Calculated values of defect formation energy and outward shift of the neighbours for point defects in crystals that contain gallium

Using PET-OMat-S in UPET, we calculate the defect formation energy and outward shift of the neighbours for each of 9 point defects in crystals that contain gallium. The table shows the values.

| crystal | crystal structure | defect | defect formation energy (eV) | mean outward shift of neighbours (Å) |
|---|---|---|---|---|
| ScAlGaN3 | Imm2 | Ga vacancy, cell of 29 atoms | 4.571 | 0.12 |
| Ga4In2Sb5P | Pm | Sb-on-In antisite (next to 1 P and 3 Sb), cell of 24 atoms | 1.154 | 0.10 |
| AlGaIn2P4 | P3m1 | P vacancy (next to 3 Al and 1 In), cell of 31 atoms | 3.353 | -0.06 |
| AlGa2In2As5 | R3m | Al-on-In antisite (site 1 of 2), cell of 40 atoms | -0.600 | -0.14 |
| Al2Ga4P3N3 | P3m1 | N vacancy (site 1 of 3), cell of 35 atoms | 1.936 | -0.05 |
| GaSb | wurtzite | Ga-on-Sb antisite, cell of 36 atoms | 0.630 | -0.19 |
| AlGaTe2 | – | Al-on-Ga antisite, sheet, cell of 36 atoms | -0.003 | 0.02 |
| Al4Ga2As5P | P3m1 | Ga-on-As antisite (site 4 of 5), cell of 36 atoms | 2.877 | 0.05 |
| Ga3InN4 | P3m1 | In vacancy, cell of 31 atoms | 5.323 | 0.16 |

The defect formation energy tends to rise with the outward shift of the neighbours: where the outward shift of the neighbours is larger, the defect formation energy is mostly higher too. The Sb-on-In antisite in Ga4In2Sb5P and the P vacancy in AlGaIn2P4 go against this tendency. The outward shift of the neighbours of the Sb-on-In antisite in Ga4In2Sb5P is larger (0.10 Å against -0.06 Å), yet its defect formation energy is lower (1.154 eV against 3.353 eV). The defects are neutral, and their energies refer to atoms exchanged with the pure elements.